## Table of band gaps for crystals that contain oxygen

I ran LDA calculations in VASP for 18 crystals that contain oxygen, and the table gives their band gaps. For the structures, I used the result of a relaxation with PBEsol done before these runs. The mean atomic mass in the table is not a result of the calculations. It follows from the formula of each crystal. The calculations here do not establish that each crystal can be made. A few of them exist only on paper.

| crystal | band gap (eV) | mean atomic mass (u) |
|---|---|---|
| MoSnO5 (Amm2) | 0.0 | 42 |
| Ru2GeO (P-6m2) | 0.0 | 73 |
| TiNbV2O8 (Cmm2) | 0.0 | 31 |
| CaVO3 (cubic perovskite) | 0.0 | 28 |
| Ni2CuO4 (spinel) | 0.0 | 35 |
| HfTiTa2O8 (C222) | 0.0 | 60 |
| WPbO5 (Amm2) | 0.5 | 67 |
| Cu2O (Pn-3m) | 0.6 | 48 |
| SrTiO3 (P4/mbm) | 1.7 | 37 |
| ZrSeO (P2_13) | 1.8 | 62 |
| BaSrZrTiO6 (F-43m) | 2.3 | 46 |
| ZrHfPb2O6 (P4/mmm) | 2.3 | 78 |
| Sr2ZrSnO6 (Pmm2) | 2.7 | 48 |
| TaAlO4 (C2/c) | 3.2 | 45 |
| Ba3ZrHf2O9 (P4/mmm) | 3.2 | 67 |
| LuScTa2O8 (Cm) | 3.6 | 59 |
| ZrO2 (P4_2/nmc) | 3.9 | 41 |
| Sc2O3 (R-3c) | 4.1 | 28 |

There is no clear trend linking the band gap to the mean atomic mass in these results. Crystals that contain zirconium (6 of them) average 2.7 eV in band gap, while the others average 1.1 eV.